Crystals of space group Fm-3m: band gaps

Calculation setup: revPBE, code FLEUR. The table gives band gaps for 6 crystals of space group Fm-3m. Structures were not relaxed at this level but taken from a PBEsol relaxation. The average atomic mass column is taken from the chemical formula, not computed.

\begin{tabular}{lrr}
\hline
crystal & band gap (eV) & mean atomic mass (u) \\
\hline
SrCaTi2O6 & 1.9 & 31.94 \\
BaSrTi2O6 & 1.9 & 41.67 \\
SrTi2PbO6 & 2.0 & 48.65 \\
BaSrZr2O6 & 3.4 & 50.34 \\
Cs2NaAlCl6 & 4.4 & 52.85 \\
BaSrHf2O6 & 3.8 & 67.79 \\
\hline
\end{tabular}

Band gap increases steadily down the group: BaSrTi2O6 1.9 eV, BaSrZr2O6 3.4 eV, BaSrHf2O6 3.8 eV. Band gap tends to follow mean atomic mass: the entries with a higher mean atomic mass mostly show a larger band gap. BaSrHf2O6 and Cs2NaAlCl6 do not fit the tendency. The mean atomic mass of BaSrHf2O6 is higher (67.79 u against 52.85 u), while its band gap is smaller (3.8 eV against 4.4 eV). 3 of the crystals contain titanium. Their mean band gap is 1.9 eV, compared with 3.9 eV for the rest.